The data set covers 9 crystals that contain selenium. For each of them the maximum atomic spin moment and volume per atom were calculated in VASP 6.6.1 with PBE, and the results are listed in the table.

| crystal | structure | max. spin moment of an atom (μB) | volume per atom (Å³) |
|---|---|---|---|
| Rb4MoSeS3 | R3m | 1.4 | 35.409 |
| FeMo4Se8 | F-43m | 3.3 | 20.627 |
| Na2NiH4Se2O10 | P-1 | 1.6 | 11.192 |
| EuZn2SeC | P3m1 | 6.6 | 18.257 |
| MnCuSe2 | P3m1 | 4.0 | 22.634 |
| NaCrSe2 | R-3m | 3.0 | 21.095 |
| MnSe | I-4m2 | 4.1 | 24.514 |
| CuSeO4 | Cmcm | 0.6 | 12.727 |
| Hf2TiVSe8 | Pm | 1.2 | 25.653 |

There is no evident connection between the maximum atomic spin moment and the volume per atom of the crystals listed here. Of all entries, Rb4MoSeS3 has the largest volume per atom, at 35.409 Å³, while Na2NiH4Se2O10 has the smallest volume per atom, at 11.192 Å³.